Table of density and mean nearest-neighbour distance for crystals that contain silicon

The following table covers 10 crystals that contain silicon. The density and mean nearest-neighbour distance given there were calculated in UPET 0.3.1 with PET-OMat-S. I should add that the mean atomic mass comes from the formula, not from the calculations.

| crystal | structure | density (g/cm³) | mean nearest-neighbour distance (Å) | mean atomic mass (u) |
|---|---|---|---|---|
| CaSc2Si2O8 | P-3c1 | 2.693 | 1.75 | 24.2 |
| Si5C | Imm2 | 2.558 | 2.07 | 25.4 |
| CoCu2SiS4 | I-42m | 3.982 | 2.22 | 42.8 |
| Co7PtSiGe7 | Cm | 8.764 | 2.34 | 71.5 |
| NiPtSi2 | Cc | 9.322 | 2.35 | 77.5 |
| PdSi | P4/nmm | 7.735 | 2.48 | 67.3 |
| Si2Sn3 | R3m | 4.633 | 2.62 | 82.5 |
| SrSi2 | P4_332 | 3.383 | 2.69 | 47.9 |
| SiSb | P6_3/mmc | 4.615 | 2.69 | 74.9 |
| TaNbSi2 | Heusler | 8.698 | 2.74 | 82.5 |

The mean nearest-neighbour distance ranges from 1.75 Å for CaSc2Si2O8 to 2.74 Å for TaNbSi2. There is a general tendency for the mean nearest-neighbour distance to be larger where the mean atomic mass is higher. For NiPtSi2 and SrSi2 the tendency is reversed. The mean atomic mass is 77.5 u for NiPtSi2 and 47.9 u for SrSi2, while the mean nearest-neighbour distance is 2.35 Å and 2.69 Å, so that the mean nearest-neighbour distance of NiPtSi2 is smaller despite its higher mean atomic mass.